For 10 crystals that contain silver, we calculated the formation energy and maximum atomic spin moment with PBE+U, using VASP. The results are collected in the table below.

```
crystal       structure  formation energy (eV/atom)  max. spin moment of an atom (μB)
Ti2MnAgF10         Fddd                      -3.231                              4.68
ScCoAg2F7          Imma                      -2.641                              2.79
AlNiAg2F7          Imma                      -2.508                              1.85
TiVAgO4            Cmcm                      -2.281                              1.82
MnNiAgF6         P4_2nm                      -2.248                              4.31
MnCoAg2F7          Imma                      -2.105                              3.90
CsCo4Ag3F12        Amm2                      -2.044                              2.77
VCuAgO4            Pnma                      -1.477                              0.48
MnFe3Ag3O8         R-3m                      -1.263                              4.27
Eu3Ag2Pd4Sb5       Pmmn                      -0.670                              6.74
```

Comparing the maximum atomic spin moment with the formation energy, no clear trend emerges across these crystals. Of the crystals listed, 3 contain oxygen. Their maximum atomic spin moment averages 2.19 μB, against 3.86 μB for the remaining ones.